Minimum optical phonon frequency, density and longitudinal speed of sound of crystals that contain boron

For this exercise I calculated the minimum optical phonon frequency, density and longitudinal speed of sound of 8 crystals that contain boron with PET-OMAD-S, running UPET, and collected the results in the table below.

<table>
<tr><th>crystal</th><th>structure</th><th>min. optical phonon at Γ (cm⁻¹)</th><th>density (g/cm³)</th><th>longitudinal speed of sound (km/s)</th></tr>
<tr><td>AlIn2BAs4</td><td>Cm</td><td>37</td><td>5.2</td><td>4.628</td></tr>
<tr><td>B2SbAs</td><td>R3m</td><td>103</td><td>5.8</td><td>6.222</td></tr>
<tr><td>Ta4BC</td><td>I422</td><td>67</td><td>15.9</td><td>5.351</td></tr>
<tr><td>GaIn4BAs6</td><td>Cm</td><td>38</td><td>5.6</td><td>4.235</td></tr>
<tr><td>YB2C2</td><td>P4/mbm</td><td>151</td><td>4.5</td><td>8.978</td></tr>
<tr><td>TaNbB2</td><td>P4/mmm</td><td>179</td><td>10.2</td><td>6.652</td></tr>
<tr><td>InB2Bi2As</td><td>Cm</td><td>21</td><td>7.9</td><td>3.749</td></tr>
<tr><td>Ta3B2</td><td>P4/mbm</td><td>143</td><td>15.1</td><td>5.552</td></tr>
</table>

A higher longitudinal speed of sound tends to come with a higher minimum optical phonon frequency here, although the pattern is not strict. Among the exceptions I count AlIn2BAs4 and GaIn4BAs6. Here the crystal with the higher longitudinal speed of sound, AlIn2BAs4 (4.628 km/s against 4.235 km/s), has the lower minimum optical phonon frequency (37 cm⁻¹ against 38 cm⁻¹).